Crystals of three elements and their calculated density of states near the Fermi level and maximum atomic spin moment

The following table contains density of states near the Fermi level and maximum atomic spin moment for 7 crystals of three elements. The values were calculated with GPAW 26.7.0 with local orbitals at the PBEsol level.

| crystal | DOS within 0.2 eV of the Fermi level (states/eV per atom) | max. spin moment of an atom (μB) |
|---|---|---|
| BiFeO3 (R3c) | 0.6 | 2.72 |
| LiFeAs (P4/nmm) | 0.6 | 0.31 |
| TiMoTe4 (P4/mmm) | 1.2 | 1.19 |
| TiCo3C (Pm-3m) | 1.1 | 0.01 |
| LiFeSe2 (P6_3mc) | 0.9 | 0.90 |
| TiRuO4 (Cmmm) | 0.6 | 0.67 |
| HfVO4 (Cmmm) | 0.6 | 1.00 |

The maximum atomic spin moment ranges from 0.01 μB for TiCo3C to 2.72 μB for BiFeO3. The maximum atomic spin moment and the density of states near the Fermi level do not appear to be related in any clear way here.